**Values of Young's modulus and Poisson's ratio in crystals that contain indium**

The following table gives calculated Young's modulus and Poisson's ratio for 20 crystals that contain indium. The calculations used PET-OMAD-S as implemented in UPET.

| crystal | structure | Young's modulus (GPa) | Poisson's ratio |
|---|---|---|---|
| Sc3AlInN5 | R3m | 302.43 | 0.248 |
| Lu3InN4 | I4/mmm | 280.45 | 0.122 |
| GaInB2N4 | P3m1 | 208.47 | 0.339 |
| GaInN2 | P3m1 | 174.03 | 0.305 |
| InBAsN | R3m | 156.00 | 0.276 |
| Al2Ga2InP5 | Imm2 | 100.68 | 0.282 |
| GaIn4BP6 | Cm | 95.30 | 0.286 |
| Ga4In2As3P3 | Cm | 89.36 | 0.273 |
| GaIn4P5 | I-4m2 | 84.27 | 0.292 |
| Al2Ga2InAs5 | Imm2 | 83.54 | 0.278 |
| LiInSi | half-Heusler | 82.33 | 0.229 |
| GaIn3As2N2 | P-4m2 | 79.82 | 0.344 |
| Ga2In2SbAs3 | Pmm2 | 67.91 | 0.289 |
| GaInS3 | Cm | 63.47 | 0.317 |
| ZnIn4HgS8 | F-43m | 60.55 | 0.357 |
| In3Ag3Te5Se | Cm | 57.40 | 0.332 |
| Al3InHg2Se8 | C2 | 48.48 | 0.257 |
| AlIn3Hg2Se8 | C2 | 41.24 | 0.272 |
| InTlS2 | I4/mcm | 36.03 | 0.305 |
| Na8Mg3InPb4 | P-6m2 | 32.53 | 0.235 |

ZnIn4HgS8 shows the highest Poisson's ratio in the table (0.357), while Lu3InN4 shows the lowest Poisson's ratio (0.122). No consistent trend connects the Poisson's ratio with the Young's modulus in this table. Although their Poisson's ratio is almost equal (0.339 for GaInB2N4, 0.344 for GaIn3As2N2), the two crystals differ markedly in Young's modulus, with 208.47 GPa and 79.82 GPa.